**Substitution energy and change in volume per atom for a set of point defects in crystals that contain oxygen**

The table lists the substitution energy and change in volume per atom of 12 point defects in crystals that contain oxygen. All values were calculated with PBEsol in the unnamed code.

| crystal | crystal structure | defect | substitution energy (eV) | change in volume (%) |
|---|---|---|---|---|
| PbO2 | Pbcn | Ga-doped, cell of 24 atoms | -0.528 | -2.809 |
| In2O3 | Ia-3 | H-doped, cell of 40 atoms | 3.677 | 0.992 |
| K6MnO4 | P6_3mc | Fe-doped, cell of 44 atoms | 0.417 | 1.196 |
| Mg5Zn2O7 | C2/m | Al-doped, cell of 42 atoms | -1.272 | 0.863 |
| BaSrTi2O6 | Cm | K-doped, cell of 40 atoms | 4.300 | -0.730 |
| ZrTiO4 | Pmma | V-doped, cell of 48 atoms | 2.568 | -0.344 |
| Ba2TiNbO6 | P4/mmm | N-doped, cell of 30 atoms | 3.373 | 0.562 |
| Ba2ZrO4 | I4/mmm | Cs-doped, cell of 35 atoms | 4.378 | 0.973 |
| Ta2O5 | Cmmm | Cr-doped, cell of 28 atoms | 4.696 | -1.996 |
| BaTiO3 | Pmm2 | F-doped, +0.8% biaxial strain in the (100) plane, cell of 40 atoms | -0.521 | 0.851 |
| In2Ag3BiO6 | C2/m | Al-doped, cell of 36 atoms | -3.091 | -3.124 |
| Mg2Sc6O | Fm-3m | Li-doped, cell of 36 atoms | 0.851 | -0.329 |

The substitution energy is highest for Cr-doped Ta2O5, with 4.696 eV. It is lowest for Al-doped In2Ag3BiO6, with -3.091 eV. Knowing the substitution energy of a crystal in this table says little about its change in volume per atom. A similar substitution energy does not mean a similar change in volume per atom. Ga-doped PbO2 has -0.528 eV and -2.809 %, while F-doped BaTiO3 has -0.521 eV and 0.851 %.